**Crystals of space group F222 and their lattice parameter b and bulk modulus**

This table collects lattice parameter b and bulk modulus for 11 crystals of space group F222, each calculated with PET-OMAD-S in UPET.

```
crystal     b (Å)  bulk modulus (GPa)
HfNbSi4      8.40               147.9
ScTaCd2As2   8.94               107.9
TiTaSi2Ge2   8.44               148.3
TiVSi2Ge2    8.25               142.4
TiVSi4       8.05               152.6
TiNbGe4      8.57               131.0
HfTiSi2Ge2   8.53               126.1
Sr10Si3Ge3  11.34                24.6
CdHgP4      10.84                49.5
TiNbSi2Ge2   8.44               140.3
ZrTiSi2Ge2   8.56               119.8
```

Crystals with a larger lattice parameter b mostly have a lower bulk modulus. The trend does not hold for TiTaSi2Ge2 and TiVSi2Ge2. Although the lattice parameter b of TiTaSi2Ge2 is larger (8.44 Å versus 8.25 Å), its bulk modulus is higher (148.3 GPa versus 142.4 GPa). The bulk modulus changes without a fixed direction along TiVSi2Ge2 142.4 GPa, TiNbSi2Ge2 140.3 GPa, TiTaSi2Ge2 148.3 GPa, in which a single element moves down its group. Bulk modulus ranges from 24.6 GPa for Sr10Si3Ge3 up to 152.6 GPa for TiVSi4. For the 7 entries that contain titanium, the mean bulk modulus comes to 137.2 GPa, while the rest come to 82.5 GPa.